### Density, density of states near the Fermi level and lattice parameter a calculated for crystals of the WC type

We calculated the density, density of states near the Fermi level and lattice parameter a of 21 crystals of the WC type with PBEsol, using GPAW, and collect the results in the table below. The mean atomic mass is included for reference and is fixed by the formula, independent of the calculations.

| crystal | density (g/cm³) | DOS within 0.2 eV of the Fermi level (states/eV per atom) | mean atomic mass (u) | a (Å) |
|---|---|---|---|---|
| LuTe | 9.46 | 0.967 | 151 | 3.947 |
| IrMo | 16.48 | 0.763 | 144 | 2.752 |
| PbAs | 9.64 | 0.593 | 141 | 3.267 |
| HfMo | 12.31 | 0.911 | 137 | 3.206 |
| ZrHf | 10.16 | 0.908 | 135 | 3.173 |
| LaY | 5.76 | 1.836 | 114 | 3.612 |
| LiPt | 12.31 | 0.308 | 101 | 2.720 |
| LiIr | 12.49 | 0.623 | 100 | 2.638 |
| RuMo | 11.46 | 0.903 | 99 | 2.738 |
| InCu | 8.66 | 0.299 | 89 | 3.094 |
| CoMo | 10.06 | 1.097 | 77 | 2.661 |
| NbNi | 8.95 | 0.835 | 76 | 2.759 |
| TiRu | 8.49 | 0.974 | 74 | 2.902 |
| CoCu | 9.24 | 1.038 | 61 | 2.467 |
| FeNi | 8.78 | 0.940 | 57 | 2.480 |
| MnCo | 9.35 | 1.280 | 57 | 2.444 |
| LiPd | 6.89 | 0.331 | 57 | 2.747 |
| MoC | 8.84 | 0.210 | 54 | 2.890 |
| GaP | 4.82 | 0.382 | 50 | 3.589 |
| AlCu | 5.63 | 0.237 | 45 | 2.762 |
| CrN | 6.99 | 0.669 | 33 | 2.653 |

Values of the density span the interval between 4.82 g/cm³, found for GaP, and 16.48 g/cm³, found for IrMo. The mean atomic mass and the density are positively correlated: where the mean atomic mass is higher, the density is usually higher too. Comparing LaY and MnCo shows a deviation from this behaviour, since LaY combines a higher mean atomic mass (114 u against 57 u) with a density that is lower (5.76 g/cm³ against 9.35 g/cm³). LaY has the heavier atoms, yet it is less dense than MnCo. The reason is the volume per atom, 32.811 Å³ for LaY and 10.112 Å³ for MnCo, which rises by more than the mass does, and density is simply the mean atomic mass divided by this volume. For the 5 crystals that contain molybdenum, we obtain a mean density of 11.83 g/cm³, while the rest average 8.60 g/cm³.